## Survey of crystals of space group P-3m1 that contain bismuth with respect to formation energy, density and maximum zone-centre phonon frequency without LO shift

For 11 crystals of space group P-3m1 that contain bismuth, the formation energy, density and maximum zone-centre phonon frequency without LO shift were calculated with PET-OMat-S using UPET. The results are collected in the following table.

```
crystal     formation energy (eV/atom)  density (g/cm³)  max. phonon at Γ, no LO shift (cm⁻¹)
Li3LaBi2                         −0.72             6.47                                 338.2
Nb2BiAsS4                        −0.72             5.94                                 414.0
CaMg2Bi2                         −0.51             5.45                                 223.7
Mg3Bi2                           −0.18             5.69                                 214.1
NiPdBi2                          −0.15            11.29                                 197.6
Ag3Bi2AsS6                       −0.14             6.50                                 248.9
Mg2CdBi2                         −0.06             6.48                                 187.0
Hg3Bi2                            0.13            11.20                                  81.5
Ni2Bi3                            0.15            10.70                                 147.0
MnCrBi2                           0.30             9.34                                 210.5
NbMnBi2                           0.35             9.82                                 170.8
```

No crystal in the table exceeds the density of NiPdBi2, which is 11.29 g/cm³, and none falls below that of CaMg2Bi2, which is 5.45 g/cm³. In general, the density is lower where the maximum zone-centre phonon frequency without LO shift is higher, with some exceptions.

The tendency does not hold for Li3LaBi2 and CaMg2Bi2: with 338.2 cm⁻¹ the maximum zone-centre phonon frequency without LO shift of Li3LaBi2 is higher than the 223.7 cm⁻¹ of CaMg2Bi2, while the density of Li3LaBi2, 6.47 g/cm³, is higher than that of CaMg2Bi2, 5.45 g/cm³. With a maximum zone-centre phonon frequency without LO shift of 214.1 cm⁻¹, Mg3Bi2 is close to MnCrBi2 (210.5 cm⁻¹). Their densities, however, are clearly different: 5.69 g/cm³ for Mg3Bi2 and 9.34 g/cm³ for MnCrBi2.